Here we list elastic constant C33, formation energy and elastic constant C11 for 15 crystals that contain magnesium. The calculations used MACE-MPA-0 and were run in MACE. Unlike the other values, the mean atomic mass does not come from the calculations. It is fixed by the formula. The calculations cannot tell whether each crystal can be made. Some of them are known only from calculations.

```
crystal             C33 (GPa)  formation energy (eV/atom)  mean atomic mass (u)  C11 (GPa)
BaMgAsCl (P4/nmm)          89                       -1.34                 68.00         40
La2MgPb (P6_3/mmc)         58                       -0.17                127.33         51
MgZnSi2Sb4 (I-4)           58                        0.01                 79.11         60
Mg3Si2GeP6 (P31m)         131                       -0.26                 32.30         64
Mg4As2Se (P-6m2)           73                       -0.62                 46.58         65
MgZn2CdSe4 (P3m1)          91                       -0.82                 72.92         74
MgHgS2 (R3m)               84                       -0.77                 72.25         84
MgCd2Ag4Sn (R-3m)          88                       -0.08                 99.91         89
MgSnSeC (R3m)             137                        0.28                 58.50         92
Mg6Zn2BN (P4/mmm)         123                       -0.04                 30.14        114
CaMgZnO3 (P3m1)           168                       -2.33                 29.63        137
MgZn2HgO4 (P3m1)          176                       -1.52                 52.46        141
MgZnCd2O4 (P-4m2)         124                       -1.63                 47.31        157
MgZn4CdO6 (R3)            171                       -1.69                 41.19        162
MgSi2GeN4 (I-4)           173                       -0.73                 26.14        272
```

MgZn2HgO4 and MgSi2GeN4 have nearly the same elastic constant C33 (176 GPa and 173 GPa). Their elastic constant C11 differs clearly: 141 GPa against 272 GPa. The table shows a trend. Where the elastic constant C33 is higher, the elastic constant C11 is mostly higher. The trend does not hold for Mg3Si2GeP6 and MgCd2Ag4Sn. Elastic constant C33: 131 GPa for Mg3Si2GeP6, 88 GPa for MgCd2Ag4Sn. Elastic constant C11: 64 GPa for Mg3Si2GeP6, 89 GPa for MgCd2Ag4Sn. So Mg3Si2GeP6 has the higher elastic constant C33, but its elastic constant C11 is lower. Likewise, BaMgAsCl has a higher elastic constant C33 than Mg4As2Se, 89 GPa against 73 GPa, but a lower elastic constant C11, 40 GPa against 65 GPa.